This entry collects volume per atom and band gap for 13 crystals of space group Amm2 that contain oxygen. The values come from LDA calculations carried out in SIESTA. As LDA generally underestimates volumes slightly, the densities given here are likely to be a little too high. It should be borne in mind that such calculations do not establish whether all of these crystals can be made. Some are only on paper.

\begin{tabular}{lrr}
\hline
crystal & volume per atom (Å³) & band gap (eV) \\
\hline
LiNbO3 & 12.03 & 2.18 \\
RbNbO3 & 12.93 & 1.68 \\
Nb2SbO7F & 12.04 & 0.61 \\
SrCaRu2O6 & 11.13 & 0.00 \\
Na3TaNb2O9 & 12.06 & 1.87 \\
Zr3SiO8 & 10.39 & 3.31 \\
VWO5 & 12.08 & 0.00 \\
TaNbO5 & 13.48 & 1.41 \\
Ba2ZrTiO6 & 13.51 & 2.63 \\
SrRu2PbO6 & 11.81 & 0.00 \\
CuSn3O4 & 16.36 & 0.00 \\
MgZnSn4O10 & 13.05 & 1.26 \\
Sr2TaBiO6 & 15.97 & 1.20 \\
\hline
\end{tabular}

Within this set, the volume per atom and the band gap vary largely independently of each other. The volume per atom of LiNbO3, 12.03 Å³, is close to that of Nb2SbO7F, 12.04 Å³. Their band gap, however, is quite different, at 2.18 eV and 0.61 eV. The volume per atom ranges from 10.39 Å³ for Zr3SiO8 to 16.36 Å³ for CuSn3O4.